### Table of band gap, density and volume per atom for crystals that contain oxygen

The table below lists the band gap, density and volume per atom of 6 crystals that contain oxygen, calculated with PBEsol+U in SIESTA 5.4.2. The mean atomic mass follows from the formula alone and is not computed.

| crystal | structure | mean atomic mass (u) | band gap (eV) | density (g/cm³) | volume per atom (Å³) |
|---|---|---|---|---|---|
| SrZrO3 | I4/mcm | 45.4 | 3.60 | 5.47 | 13.769 |
| Zr2N2O | I4/mmm | 45.3 | 1.48 | 4.27 | 17.629 |
| V2PbP4O14 | P-1 | 31.3 | 1.54 | 4.24 | 12.239 |
| MnO | R-3m | 35.5 | 1.70 | 5.36 | 10.995 |
| MgTaVO6 | Cm | 39.1 | 2.53 | 5.56 | 11.688 |
| CdO | rock salt | 64.2 | 0.00 | 8.20 | 13.002 |

Reading down the density column, the highest value is that of CdO, 8.20 g/cm³, and the lowest value is that of V2PbP4O14, 4.24 g/cm³. As a rule, though not without exception, a crystal with a higher density also has a higher mean atomic mass. An exception: MnO has a higher density than Zr2N2O (5.36 g/cm³ and 4.27 g/cm³), but the mean atomic mass of MnO, 35.5 u, is lower than that of Zr2N2O, 45.3 u. Zr2N2O is less dense than MnO even though its atoms are heavier. The reason is the volume per atom, 17.629 Å³ for Zr2N2O and 10.995 Å³ for MnO. Since density is mass over volume per atom, the larger volume decides the comparison. Although the density of Zr2N2O (4.27 g/cm³) nearly equals that of V2PbP4O14 (4.24 g/cm³), the mean atomic mass differs clearly, 45.3 u for Zr2N2O and 31.3 u for V2PbP4O14.